Each row below is one of 7 crystals with the zinc-blende structure, with its volume per atom, band gap and density as calculated by VASP using r2SCANh.

| crystal | volume per atom (Å³) | band gap (eV) | density (g/cm³) |
|---|---|---|---|
| AlP | 20.40 | 2.402 | 2.4 |
| BP | 11.57 | 1.959 | 3.0 |
| InP | 25.53 | 1.591 | 4.7 |
| BeTe | 22.53 | 2.834 | 5.0 |
| GaAs | 22.54 | 1.557 | 5.3 |
| InAs | 28.16 | 0.614 | 5.6 |
| HgTe | 35.17 | 0.197 | 7.7 |

Crystals with a larger volume per atom tend to have a smaller band gap, though not in every case. An example that goes the other way: the volume per atom of BeTe (22.53 Å³) is larger than that of BP (11.57 Å³), and still BeTe has a larger band gap, 2.834 eV compared with 1.959 eV. Among the crystals in the table, BeTe has the largest band gap at 2.834 eV, and HgTe has the smallest at 0.197 eV.